### Summary of gap between filled and empty levels and defect formation energy for point defects in crystals that contain oxygen

Listed here are 7 point defects in crystals that contain oxygen with their gap between filled and empty levels and defect formation energy, all calculated at the PBEsol level using Quantum ESPRESSO.

```
crystal    crystal structure                                                                              defect  gap between filled and empty levels (eV)  defect formation energy (eV)
Li2SiO3               Cmc2_1                                                 Li-on-Si antisite, cell of 36 atoms                                      0.00                        10.175
K2V2MnO7             P-42_1m                                                         V vacancy, cell of 23 atoms                                      0.00                        10.057
ScAl2GaO6                 R3                                                        Ga vacancy, cell of 39 atoms                                      0.07                         8.741
GeSnO4                Pmn2_1                                          O vacancy (next to 3 Sn), cell of 23 atoms                                      0.77                         3.918
Li2CdSiO4               C2/m  O vacancy (5-fold site), −2.4% biaxial strain in the (001) plane, cell of 23 atoms                                      1.31                         5.219
Ta3NbO10                  Pm                                   Nb-on-Ta antisite (site 3 of 3), cell of 28 atoms                                      1.77                         0.631
ZrHfGe2O8                I-4                                   Zr-on-Ge antisite (site 2 of 2), cell of 24 atoms                                      4.11                        -4.612
```

On the whole, the defect formation energy is lower where the gap between filled and empty levels is larger. One exception is the O vacancy in Li2CdSiO4, whose gap between filled and empty levels of 1.31 eV is larger than the 0.77 eV of the O vacancy in GeSnO4, whilst its defect formation energy, 5.219 eV, is higher than 3.918 eV. The highest defect formation energy belongs to the Li-on-Si antisite in Li2SiO3 (10.175 eV), the lowest defect formation energy to the Zr-on-Ge antisite in ZrHfGe2O8 (-4.612 eV).

The energies are for neutral defects, taking the pure elements as the source and sink of atoms.